### Calculated values of density of states near the Fermi level, volume per atom, Fermi velocity and formation energy for crystals that contain molybdenum

Using GPAW with WC, I obtained the density of states near the Fermi level, volume per atom, Fermi velocity and formation energy of 8 crystals that contain molybdenum, listed in the table below.

| crystal | DOS within 0.2 eV of the Fermi level (states/eV per atom) | volume per atom (Å³) | mean Fermi velocity (×10⁵ m/s) | formation energy (eV/atom) |
|---|---|---|---|---|
| TiCuMo (half-Heusler) | 1.40 | 17.30 | 1.9 | 1.0273 |
| TiMoSi (half-Heusler) | 0.86 | 17.27 | 2.2 | 0.2840 |
| Al2Mo (I4/mmm) | 0.92 | 15.17 | 3.0 | -0.0936 |
| TiRu2Mo (P4/mmm) | 0.76 | 14.34 | 4.3 | -0.2623 |
| TiMo (Cmmm) | 1.17 | 15.47 | 4.6 | -0.0923 |
| NbMo (R-3m) | 0.90 | 16.84 | 5.8 | 0.2597 |
| ZrMoC2 (P4/mmm) | 0.42 | 11.30 | 6.3 | -0.4128 |
| TaMoC2 (P4/mmm) | 0.46 | 10.62 | 6.9 | -0.2912 |

There is a general tendency for the volume per atom to be larger when the formation energy is higher. The tendency does not hold for TaMoC2 and ZrMoC2. The formation energy of TaMoC2 is higher (-0.2912 eV/atom, against -0.4128 eV/atom for ZrMoC2). Its volume per atom is smaller (10.62 Å³, against 11.30 Å³). I obtain the largest volume per atom for TiCuMo, with 17.30 Å³, and the smallest for TaMoC2, with 10.62 Å³.